Calculated density and mean nearest-neighbour distance for crystals of space group I-4

For 6 crystals of space group I-4, the density and mean nearest-neighbour distance given here come from PET-OMAD-S+D3(BJ) calculations run in UPET. Values of mean atomic mass come from the chemical formula rather than from the calculations.

| crystal | density (g/cm³) | mean nearest-neighbour distance (Å) | mean atomic mass (u) |
|---|---|---|---|
| InPS4 | 3.4 | 2.12 | 45.67 |
| CaMgAlAgS4 | 3.0 | 2.35 | 40.93 |
| ZnAl2Se4 | 4.6 | 2.39 | 62.18 |
| Zn2SiGeSb4 | 5.6 | 2.57 | 89.81 |
| CaMgPb2P4 | 4.6 | 2.58 | 75.33 |
| Cd4HgTe5 | 6.5 | 2.78 | 128.82 |

In general, the mean atomic mass is higher where the density is higher. Among these crystals, the highest density belongs to Cd4HgTe5 and the lowest density to CaMgAlAgS4.